Calculations with LDA in VASP gave the density and mean nearest-neighbour distance of the 15 crystals of space group R3m in this table. The mean atomic mass needs no calculation of the crystal. The formula gives it.

| crystal | density (g/cm³) | mean atomic mass (u) | mean nearest-neighbour distance (Å) |
|---|---|---|---|
| Hg2SeS | 8.033 | 128.1 | 2.5513 |
| InTe | 5.971 | 121.2 | 2.7817 |
| Cd2TeSe | 5.938 | 107.8 | 2.6526 |
| AgBiAsCl | 7.614 | 106.8 | 2.7134 |
| AlIn3Sb3N | 5.908 | 93.8 | 2.3112 |
| WS2 | 7.987 | 82.7 | 2.3918 |
| SiGe2Sn | 5.007 | 73.0 | 2.4583 |
| SrCuAgSi | 5.900 | 71.8 | 2.6284 |
| LaYCF | 6.453 | 64.7 | 2.4703 |
| Ga5InP4 | 4.681 | 58.7 | 2.3532 |
| Li2Zn2GaSb | 5.301 | 56.0 | 2.6235 |
| Si3Ge5 | 4.375 | 55.9 | 2.3858 |
| AlInP2 | 3.779 | 50.9 | 2.3938 |
| Sc3PO7 | 3.314 | 25.3 | 1.7765 |
| Si4GeCN8 | 4.407 | 22.1 | 1.6783 |

- Where the mean atomic mass is higher, the density tends to be higher as well.
- An exception: InTe has a higher mean atomic mass than WS2 (121.2 u against 82.7 u), and still its density of 5.971 g/cm³ is lower than that of WS2, 7.987 g/cm³.
- Although InTe has heavier atoms than WS2, its volume per atom is 33.7 Å³ against 17.2 Å³. As density is mean atomic mass over volume per atom, this makes InTe the less dense.
- The tendency fails for AlIn3Sb3N and LaYCF too. With 93.8 u against 64.7 u, the mean atomic mass of AlIn3Sb3N is higher, yet its density, 5.908 g/cm³, is lower than the 6.453 g/cm³ found for LaYCF.
- AlIn3Sb3N has the heavier atoms yet is the less dense of the two. The reason is that they take up more room: the volume per atom is 26.4 Å³ for AlIn3Sb3N against 16.7 Å³ for LaYCF.

LDA usually underestimates volumes slightly. The densities are then slightly too high.